**Longitudinal speed of sound, lattice parameter c and minimum optical phonon frequency of crystals of space group R32**

All values in the table are calculated. They cover the longitudinal speed of sound, lattice parameter c and minimum optical phonon frequency of 8 crystals of space group R32 and come from SevenNet-l3i5+D3(BJ) runs in SevenNet 0.13.0.

```
crystal	longitudinal speed of sound (km/s)	c (Å)	min. optical phonon at Γ (cm⁻¹)
ScAlO3	9.27	13.59	202
Mg2SiCO6	6.69	14.85	172
AlInO3	7.30	13.63	147
YInO3	6.05	15.00	129
YGaO3	6.61	14.30	126
CdSnO3	5.40	14.57	74
Sr2SiCO6	5.11	17.79	58
GaInS3	4.95	17.11	47
```

The highest minimum optical phonon frequency belongs to ScAlO3 (202 cm⁻¹), the lowest minimum optical phonon frequency to GaInS3 (47 cm⁻¹). Crystals with a higher minimum optical phonon frequency tend to have a higher longitudinal speed of sound as well. One exception is Mg2SiCO6, whose minimum optical phonon frequency of 172 cm⁻¹ is higher than the 147 cm⁻¹ of AlInO3, whilst its longitudinal speed of sound, 6.69 km/s, is lower than 7.30 km/s.